Using VASP with rSCAN, the mean nearest-neighbour distance, density and band gap were calculated for 9 crystals of space group R3m, and the table below gives the values. The mean atomic mass follows from the chemical formula alone and is not a result of the calculations.

```
crystal  mean atomic mass (u)  mean nearest-neighbour distance (Å)  density (g/cm³)  band gap (eV)
InAlSb2                    96                                 2.71            4.955            0.8
Cd5Se4S                    91                                 2.62            5.361            1.0
GaAlSb2                    85                                 2.66            4.831            0.6
SiGeSn2                    85                                 2.60            4.975            0.0
In2AsP                     84                                 2.58            5.150            0.4
HfSiC2                     58                                 1.96            7.335            1.6
B2SbAs                     55                                 2.13            5.692            0.8
ZrSiC2                     36                                 1.97            4.475            1.3
TiSiC2                     25                                 1.93            3.552            1.5
```

In most cases, a crystal with a higher mean atomic mass also has a larger mean nearest-neighbour distance. For Cd5Se4S and GaAlSb2 the tendency does not hold. With 91 u, the mean atomic mass of Cd5Se4S is higher than the 85 u of GaAlSb2, yet its mean nearest-neighbour distance, 2.62 Å, is smaller than 2.66 Å. Replacing one element by the next one down its group, as in TiSiC2 1.93 Å, ZrSiC2 1.97 Å, HfSiC2 1.96 Å, does not shift the mean nearest-neighbour distance in one direction all the way. The mean nearest-neighbour distance spans from 1.93 Å for TiSiC2 up to 2.71 Å for InAlSb2.